Computed Grüneisen parameter, bulk modulus and minimum optical phonon frequency of selected crystals that contain palladium

Listed here are 11 crystals that contain palladium with their Grüneisen parameter, bulk modulus and minimum optical phonon frequency. The values were calculated with PBEsol, using VASP.

```
crystal	structure	Grüneisen parameter at 300 K	bulk modulus (GPa)	min. optical phonon at Γ (cm⁻¹)
BaPdAs	P-6m2	1.4	68.07	84
CoPdO2	R-3m	1.4	233.31	161
BaPd5	P6/mmm	1.8	122.54	59
NbPdSi	Pnma	1.9	214.15	108
PdPtSi	half-Heusler	2.1	207.57	181
TaPd	P4/mmm	2.2	230.69	130
In3Pd2	P-3m1	2.2	108.47	90
NbPd2	Immm	2.2	222.89	137
TaPd2	Immm	2.3	233.65	122
SrPd2P2	I4/mmm	2.4	118.77	90
MgAgPdSn	F-43m	2.8	102.18	84
```

On the whole, the bulk modulus is higher where the minimum optical phonon frequency is higher. One exception is PdPtSi: its minimum optical phonon frequency of 181 cm⁻¹ is higher than the 122 cm⁻¹ of TaPd2, but its bulk modulus, 207.57 GPa, is lower than that of TaPd2, 233.65 GPa. In3Pd2 and BaPd5 also depart from the tendency: In3Pd2 has the higher minimum optical phonon frequency (90 cm⁻¹ against 59 cm⁻¹), yet its bulk modulus of 108.47 GPa is lower than the 122.54 GPa of BaPd5. Of the crystals listed, PdPtSi has the highest minimum optical phonon frequency, at 181 cm⁻¹, and BaPd5 the lowest, at 59 cm⁻¹.